We start from 10 crystals that contain niobium. For each of them the table gives the elastic constant C11 and shear modulus, calculated at the MACE-MPA-0 level with MACE 0.3.16.

| crystal | C11 (GPa) | shear modulus (GPa) |
|---|---|---|
| NbC (zinc blende) | 181.14 | 34.4 |
| Na2NbBiO6 (R-3) | 216.45 | 49.3 |
| Nb3Co3SiGe2 (P-6) | 257.76 | 78.1 |
| Nb3Al (R-3m) | 271.81 | 55.5 |
| Cs2TaNbO6 (Fm-3m) | 310.47 | 106.4 |
| Nb2BAs (P6_3/mmc) | 315.30 | 106.6 |
| TiNbO4 (R-3m) | 316.51 | 61.1 |
| SrNbO3 (cubic perovskite) | 337.71 | 75.7 |
| HfNbAl4C5 (R3m) | 390.88 | 109.3 |
| Nb4VC2N3 (P-6m2) | 562.93 | 139.7 |

No crystal in the table exceeds Nb4VC2N3 in shear modulus (139.7 GPa), and none falls below NbC (34.4 GPa). In most cases, the crystal with the higher elastic constant C11 also has the higher shear modulus. Compare TiNbO4 with Nb3Co3SiGe2. Although TiNbO4 has the higher elastic constant C11 of the two (316.51 GPa against 257.76 GPa), its shear modulus of 61.1 GPa is lower than the 78.1 GPa of Nb3Co3SiGe2. A second exception is SrNbO3 compared with Cs2TaNbO6: the elastic constant C11 of SrNbO3 is higher (337.71 GPa against 310.47 GPa), yet its shear modulus is lower (75.7 GPa against 106.4 GPa). Compare Cs2TaNbO6 and TiNbO4. The elastic constant C11 hardly differs (310.47 GPa against 316.51 GPa), while the shear modulus differs clearly (106.4 GPa against 61.1 GPa).